For 6 point defects in crystals that contain gold, the table gives the distance to the site's neighbours and substitution energy. The values come from calculations with LDA, carried out in VASP 6.6.1.

| crystal | crystal structure | defect | mean distance to neighbours (Å) | substitution energy (eV) |
|---|---|---|---|---|
| AgAuF4 | I4/mcm | Na-doped, cell of 24 atoms | 2.3775 | −3.976 |
| CuAuO | Cmme | Pb-doped, cell of 24 atoms | 2.3906 | −0.753 |
| BaLaAuSi3 | Amm2 | Bi-doped, cell of 24 atoms | 2.7390 | 0.298 |
| AuPd | R-3m | Pt-doped, cell of 32 atoms | 2.7757 | 0.368 |
| AuSn | NiAs type | Bi-doped, cell of 32 atoms | 2.9226 | 0.378 |
| AgAu2Sn | P-6m2 | As-doped, cell of 32 atoms | 2.6431 | 0.619 |

The distance to the site's neighbours is largest for Bi-doped AuSn (2.9226 Å). It is smallest for Na-doped AgAuF4 (2.3775 Å). Crystals with a larger distance to the site's neighbours tend to have a higher substitution energy as well. The tendency does not hold for Pt-doped AuPd and As-doped AgAu2Sn. Although the distance to the site's neighbours is larger for Pt-doped AuPd, at 2.7757 Å compared with 2.6431 Å, its substitution energy of 0.368 eV is lower than the 0.619 eV of As-doped AgAu2Sn. With a distance to the site's neighbours of 2.3775 Å, Na-doped AgAuF4 is close to Pb-doped CuAuO at 2.3906 Å. Its substitution energy of −3.976 eV, however, lies well apart from the −0.753 eV of Pb-doped CuAuO. The defects are neutral. Their energies refer to atoms exchanged with the pure elements.